**Calculated mean nearest-neighbour distance, density and density of states near the Fermi level of crystals of space group Pm**

The table gives mean nearest-neighbour distance, density and density of states near the Fermi level for 13 crystals of space group Pm, calculated with rev-vdW-DF2 in CP2K 2026.2. Mean atomic mass is not a calculated result. It follows from the formula.

```
crystal      mean atomic mass (u)  mean nearest-neighbour distance (Å)  density (g/cm³)  DOS within 0.2 eV of the Fermi level (states/eV per atom)
ReSnTe2Se2                    120                                 2.64             7.46                                                      0.501
ZrHfTaSi                      120                                 2.69            10.38                                                      0.900
PtIrSiGe                      122                                 2.45            12.95                                                      0.156
Zr3HfSi2Ge2                    82                                 2.66             7.42                                                      0.259
Ga2B2Sb3As                     75                                 2.37             5.45                                                      0.135
ZrPtSb2Br2                    115                                 2.70             7.11                                                      0.407
ZrHfPdSi                      101                                 2.65             9.17                                                      0.719
NbInSe2S2                      72                                 2.53             4.92                                                      0.207
TaSnSe2S2                      87                                 2.54             5.92                                                      0.365
TiSnSe2S2                      65                                 2.52             4.58                                                      0.238
NbPtTe2Se2                    117                                 2.65             7.78                                                      0.647
ZrHfSiGe                       93                                 2.63             8.53                                                      0.314
Pt3IrSi2Ge2                   122                                 2.45            12.77                                                      0.283
```

As a rule, though with exceptions, a crystal with a higher mean atomic mass here also has a higher density. ReSnTe2Se2 and ZrHfPdSi are an exception. The mean atomic mass of ReSnTe2Se2, 120 u, exceeds that of ZrHfPdSi, 101 u, yet the density of ReSnTe2Se2 is lower: 7.46 g/cm³ against 9.17 g/cm³. Volume per atom explains it. For ReSnTe2Se2 it is 26.63 Å³, for ZrHfPdSi only 18.31 Å³. Since density is mean atomic mass divided by this volume, ReSnTe2Se2 ends up less dense even with its heavier atoms. ReSnTe2Se2 and PtIrSiGe have nearly the same mean atomic mass (120 u and 122 u) but clearly different density: 7.46 g/cm³ against 12.95 g/cm³. Whether every one of these crystals can actually be made is not something these calculations reveal. Some are known only on paper.